Mean nearest-neighbour distance, surface energy, density of states near the Fermi level and work function of films with (0001) faces that contain copper

The table lists the mean nearest-neighbour distance, surface energy, density of states near the Fermi level and work function of 7 films with (0001) faces that contain copper, calculated with PBEsol in GPAW 26.7.0.

```
crystal,crystal structure,film,mean nearest-neighbour distance (Å),surface energy (J/m²),DOS within 0.2 eV of the Fermi level (states/eV per atom),work function (eV)
CuAu2(0001),P-3m1,19.9 Å,2.663,0.83,0.29,4.944
Cu3Sn(0001),P6_3/mmc,4.2 Å,2.590,1.12,0.51,4.487
Cu(0001),hcp,16.6 Å,2.521,1.60,0.33,4.941
Al3Cu2(0001),P-3m1,10.0 Å,2.491,1.37,0.47,4.267
HfCu2P2(0001),P-3m1,12.1 Å,2.318,0.77,0.17,4.559
ZrCu2P2(0001),P-3m1,6.1 Å,2.303,0.81,0.19,4.365
CuS(0001),P6_3/mmc,13.5 Å,2.195,0.72,0.22,3.768
```

The highest and lowest values of the density of states near the Fermi level are those of Cu3Sn(0001) (0.51 states/eV per atom) and HfCu2P2(0001) (0.17 states/eV per atom). The density of states near the Fermi level and the surface energy tend to increase together across the table. Cu3Sn(0001) departs from this tendency: its density of states near the Fermi level is higher than that of Cu(0001) (0.51 states/eV per atom against 0.33 states/eV per atom), yet its surface energy is lower (1.12 J/m² against 1.60 J/m²).